**Computed mean nearest-neighbour distance and band gap for a set of crystals of space group R-3m that contain oxygen**

This table reports calculated mean nearest-neighbour distance and band gap for 7 crystals of space group R-3m that contain oxygen. All values come from LDA calculations performed in SIESTA.

| crystal | mean nearest-neighbour distance (Å) | band gap (eV) |
|---|---|---|
| InAgO2 | 2.078 | 0.3 |
| GaAgO2 | 2.004 | 0.8 |
| Li4Cr3NiO8 | 1.981 | 0.0 |
| VSnO2 | 2.087 | 0.0 |
| ZrTiO4 | 2.071 | 1.5 |
| LiAlO2 | 1.940 | 6.8 |
| AlAgO2 | 1.946 | 1.6 |

In the majority of cases, the crystals of larger mean nearest-neighbour distance are those of smaller band gap. ZrTiO4 and Li4Cr3NiO8 go against this tendency. ZrTiO4 has the larger mean nearest-neighbour distance of the two (2.071 Å against 1.981 Å). Yet its band gap is larger: 1.5 eV against 0.0 eV.